Listed below are 17 crystals of space group F-43m together with their elastic constant C11, transverse speed of sound and Young's modulus. The values come from MACE-MPA-0+D3(BJ) calculations performed in MACE.

\begin{tabular}{lrrr}
\hline
crystal & C11 (GPa) & transverse speed of sound (km/s) & Young's modulus (GPa) \\
\hline
AlInBi2 & 48.01 & 1.168 & 26 \\
MgSc4ZnO8 & 230.55 & 4.286 & 188 \\
SnSiO4 & 118.48 & 3.104 & 69 \\
Al5AgSe8 & 89.53 & 2.098 & 59 \\
MgZnFeH6 & 205.95 & 3.769 & 155 \\
ZnTeO4 & 58.27 & 1.525 & 17 \\
MgZnIn4O8 & 189.89 & 2.972 & 145 \\
ZnAl4CdO8 & 245.61 & 3.979 & 204 \\
ZnIn4CdO8 & 182.53 & 2.697 & 130 \\
Mg4SiSnO8 & 254.48 & 4.507 & 217 \\
SiCO4 & 239.09 & 5.722 & 188 \\
SrMgFeH6 & 135.67 & 2.796 & 74 \\
Mg4TiSiO8 & 282.41 & 5.162 & 239 \\
ZnWO4 & 66.42 & 1.542 & 22 \\
ZrSiO4 & 112.76 & 2.629 & 42 \\
BaTaSbO6 & 359.63 & 3.976 & 272 \\
ZnSO4 & 73.55 & 2.063 & 27 \\
\hline
\end{tabular}

There is a general tendency for the transverse speed of sound to increase along with the elastic constant C11, with some departures from it. A case that does not fit is the comparison of BaTaSbO6 (elastic constant C11 359.63 GPa, transverse speed of sound 3.976 km/s) with SiCO4 (elastic constant C11 239.09 GPa, transverse speed of sound 5.722 km/s), where the higher elastic constant C11 is accompanied by a lower transverse speed of sound. The transverse speed of sound is highest for SiCO4 and lowest for AlInBi2, with values of 5.722 km/s and 1.168 km/s respectively. Splitting the table by whether the crystals contain silicon gives mean transverse speeds of sound of 4.225 km/s for those 5 and 2.739 km/s for the rest.